### A table of calculated maximum atomic spin moments for crystals of space group Pm

For 7 crystals of space group Pm, the maximum atomic spin moments were computed at the WC level with SIESTA. The values are given in the table. The geometries were taken from an earlier relaxation with PBEsol. Values of the mean atomic mass were taken from the formula of each crystal rather than from the calculations.

```
crystal     mean atomic mass (u)  max. spin moment of an atom (μB)
La2ScFeO6                   47.5                              3.46
LiNbFeBiO6                  46.1                              3.98
La2ScTiO6                   46.7                              0.58
MgCdCu2O4                   41.0                              0.01
Co8Si3Ge                    52.4                              0.33
CoPd4PtSi3                  84.9                              0.88
TaNb2VO8                    45.5                              1.76
```

The extremes of the maximum atomic spin moment were 3.98 μB for LiNbFeBiO6 and 0.01 μB for MgCdCu2O4. Within this set of crystals, the maximum atomic spin moment showed no clear dependence on the mean atomic mass. A close match in mean atomic mass between La2ScFeO6 (47.5 u) and La2ScTiO6 (46.7 u) was not reflected in the maximum atomic spin moment, which was 3.46 μB and 0.58 μB, respectively.